**Calculated mean nearest-neighbour distance and density of crystals of three elements**

The table that follows gathers 9 crystals of three elements together with their mean nearest-neighbour distance and density. The values are not measured but calculated, with SevenNet-l3i5 as implemented in SevenNet. Unlike the other columns, the mean atomic mass requires no calculation of the kind described here, since it is fixed by the formula.

```
crystal            mean atomic mass (u)  mean nearest-neighbour distance (Å)  density (g/cm³)
TiCo4Ge (P-6m2)                    59.4                                2.364            8.379
TiMnGa2 (Cmmm)                     60.6                                2.680            6.984
Ta2Mo3C5 (P-6m2)                   71.0                                2.213           10.925
Hg4TeS3 (I-42m)                   128.3                                2.631            7.284
CaAu2Si2 (I4/mmm)                  98.0                                2.618            8.432
NiSnO3 (R-3)                       45.1                                2.058            6.470
Si2GeC (P-4m2)                     35.2                                2.071            3.774
Ag2PbO2 (C2/c)                     91.0                                2.154            8.077
TaV3B4 (Imm2)                      47.1                                2.033            8.044
```

There is a tendency, though not a strict one, for the mean atomic mass to increase with the mean nearest-neighbour distance. I note an exception in TiCo4Ge and Ag2PbO2. Although TiCo4Ge has a larger mean nearest-neighbour distance (2.364 Å) than Ag2PbO2 (2.154 Å), its mean atomic mass of 59.4 u is lower than the 91.0 u found for Ag2PbO2. Of the crystals in the table, TiMnGa2 has the largest mean nearest-neighbour distance, 2.680 Å, and TaV3B4 the smallest, 2.033 Å.